**Results for single layers: ionisation energy and minimum direct gap**

The table below lists the ionisation energy and minimum direct gap of 8 single layers. I calculated all values with PBE in PySCF. I did not relax the structures again, as this had been done beforehand with r2SCAN.

```
crystal  ionisation energy (eV)  minimum direct gap (eV)
InCl3                     8.167                    3.916
InBr3                     7.364                    3.101
InI3                      6.351                    1.929
PtSe2                     5.676                    1.615
Bi2S3                     6.370                    1.507
Bi2Se3                    5.933                    1.305
Bi2Te3                    5.409                    1.229
SnSe2                     6.209                    1.194
```

- The minimum direct gap ranges from 1.194 eV for SnSe2 up to 3.916 eV for InCl3.
- In most cases, the crystal with the higher ionisation energy also has the larger minimum direct gap.
- The tendency does not hold for SnSe2 and PtSe2: although the ionisation energy of SnSe2 (6.209 eV) is higher than that of PtSe2 (5.676 eV), the minimum direct gap of SnSe2 (1.194 eV) is smaller than that of PtSe2 (1.615 eV).